Listed below are 18 crystals that contain germanium. For each, the minimum direct gap, formation energy, mean nearest-neighbour distance and effective electron mass were obtained by calculation with r2SCAN in VASP 6.6.1.

| crystal | structure | minimum direct gap (eV) | formation energy (eV/atom) | mean nearest-neighbour distance (Å) | electron mass (mₑ) |
|---|---|---|---|---|---|
| Zr2SiGeO8 | C2/m | 1.865 | -2.91 | 1.8705 | 0.5 |
| Mg3ZnSi2Ge2O12 | P1 | 3.947 | -2.58 | 1.7470 | 0.4 |
| ZrHfGe2O6 | P4mm | 2.182 | -2.48 | 2.0441 | 0.5 |
| HfSiGe2O8 | Pmmm | 2.232 | -2.47 | 1.8700 | 0.4 |
| SiGeO4 | P312 | 5.082 | -2.38 | 1.6398 | 0.6 |
| HfTiGe2O6 | Fm-3m | 2.069 | -2.24 | 2.1131 | 0.3 |
| MgZnGe2O6 | C2/c | 3.278 | -2.08 | 1.8025 | 0.3 |
| In4GeO8 | C2/m | 1.923 | -1.74 | 2.0060 | 0.2 |
| K2GeBr6 | Fm-3m | 0.926 | -1.34 | 2.7542 | 0.3 |
| Ca3GeS | Pnma | 1.002 | -1.33 | 2.8015 | 1.0 |
| TlGeI3 | cubic perovskite | 0.344 | -0.56 | 3.1536 | 0.1 |
| MgGeAs2 | I-42d | 1.194 | -0.37 | 2.4823 | 0.1 |
| K3AuGe4 | Pmmn | 1.074 | -0.32 | 2.8395 | 0.6 |
| Ge2Bi2Se5 | Cm | 0.603 | -0.27 | 2.6490 | 0.2 |
| HfGeSn2P4 | Cm | 0.903 | -0.10 | 2.4107 | 0.5 |
| Ge2TeSe | R3m | 0.807 | -0.09 | 2.7236 | 0.2 |
| Si14GeSn | P-4m2 | 0.500 | 0.05 | 2.3739 | 0.3 |
| Si14GeC | P-4m2 | 0.301 | 0.08 | 2.2174 | 0.3 |

The minimum direct gap and the formation energy tend to move in opposite directions across the table. A counterexample is provided by MgZnGe2O6 and Zr2SiGeO8. The minimum direct gap is 3.278 eV for MgZnGe2O6 and 1.865 eV for Zr2SiGeO8, so that of MgZnGe2O6 is larger. The formation energy is -2.08 eV/atom for MgZnGe2O6 and -2.91 eV/atom for Zr2SiGeO8, so that of MgZnGe2O6 is higher. Of all crystals listed, Si14GeC has the highest formation energy (0.08 eV/atom) and Zr2SiGeO8 the lowest (-2.91 eV/atom).